## A table of band gaps for crystals that contain magnesium

We calculated the band gaps of 13 crystals that contain magnesium with vdW-DF-cx, using VASP 6.6.1, and list them in the table. The calculations use crystal structures that had already been relaxed with another method, PBEsol. The mean atomic mass needs no calculation of the crystal, since it follows from the formula alone.

```
crystal                    band gap (eV)  mean atomic mass (u)
Mg4AsCl5 (P-62m)                   2.626                 34.94
MgTe (wurtzite)                    2.526                 75.95
Mg2Zn3O5 (R3m)                     1.261                 32.47
Mg4AsI5 (P-62m)                    1.195                 80.66
MgCd3Se2S2 (Pm)                    1.092                 72.95
Mg3HgTeS3 (Cm)                     0.992                 62.16
MgCd3TeSe2S (Pm)                   0.823                 84.89
MgCd3Te2Se2 (Pm)                   0.486                 96.83
Mg2CuAuF6 (Fm-3m)                  0.000                 42.31
Mg4CuAs3 (P-6m2)                   0.000                 48.19
MgAuF3 (cubic perovskite)          0.000                 55.65
MgNbMo2 (P2/m)                     0.000                 77.28
MgCuF3 (cubic perovskite)          0.000                 28.97
```

The band gap does not follow the mean atomic mass in any clear way here. Averaged over the 3 crystals that contain fluorine, the band gap comes to 0.000 eV. For the remaining crystals the mean is 1.100 eV. Although the mean atomic mass of MgTe (75.95 u) is close to that of MgNbMo2 (77.28 u), their band gaps differ clearly: 2.526 eV against 0.000 eV.